Band gap and effective hole mass of crystals that contain sulfur

Calculations with TPSS in VASP 6.6.1 were carried out for 7 crystals that contain sulfur, and the resulting band gap and effective hole mass are tabulated below. The crystal structures were relaxed with r2SCAN+D3(BJ) before these calculations. Mean atomic masses are taken from the chemical formula and are not results of the calculations.

```
crystal	structure	band gap (eV)	hole mass (mₑ)	mean atomic mass (u)
HfSnSe3S	P3m1	0.368	0.3	94.4
ZrHf2Se4S2	Cm	0.663	0.3	92.0
In4Se3S	Cm	0.674	0.2	91.0
In3TeSeS	Cm	0.677	0.3	97.2
HfSn3S8	C2/m	0.683	0.8	65.9
Sn2Se3S	Pc	0.794	1.4	84.4
WMoS6	P4cc	0.941	1.5	59.0
```

The effective hole mass mostly increases along with the band gap. An exception is In4Se3S: its band gap is larger than that of HfSnSe3S (0.674 eV against 0.368 eV), yet its effective hole mass is smaller (0.2 mₑ against 0.3 mₑ). Despite almost equal values of band gap, 0.674 eV for In4Se3S and 0.683 eV for HfSn3S8, the effective hole mass is 0.2 mₑ for the one and 0.8 mₑ for the other. Some of these crystals are hypothetical, and calculations of this kind do not show whether all of them can be made.